For 12 films that contain manganese, the net spin moment per atom and work function were calculated with r2SCAN using VASP, and the values are given below. Prior to these calculations, all structures were relaxed with PBE.

| crystal | crystal structure | film | net moment per atom (μB) | work function (eV) |
|---|---|---|---|---|
| Mg2MnAu(0001) | – | 8 Å, Mn at the surface | 1.080 | 3.7 |
| Mn2As(001) | P4/nmm | 19.0 Å | 2.062 | 3.8 |
| MnFeNi2(100) | I-4m2 | 3.6 Å | 2.270 | 4.0 |
| NbMnP(010) | Pnma | 5.4 Å | 0.986 | 4.3 |
| MnGe(001) | P2_13 | 9.5 Å | 1.423 | 4.4 |
| MnNi(110) | CsCl type | 8.3 Å | 2.327 | 4.5 |
| MnNiAs(110) | half-Heusler | 6.0 Å | 1.349 | 4.5 |
| SrMnPbO4(001) | – | 12 Å, Pb at the surface | 0.428 | 4.5 |
| MnGaGe(100) | P4/nmm | 5.9 Å | 1.119 | 4.5 |
| MnGa(110) | P4/mmm | 15.3 Å | 1.548 | 4.6 |
| MnCoPd2(110) | Pmmm | 6.7 Å | 1.745 | 4.6 |
| MnPtSb(110) | half-Heusler | 6.6 Å | 1.363 | 4.6 |

No clear relation between the net spin moment per atom and the work function is seen in this table. Among the crystals, 3 contain nickel. Their mean net spin moment per atom is 1.982 μB, against 1.306 μB for the remainder.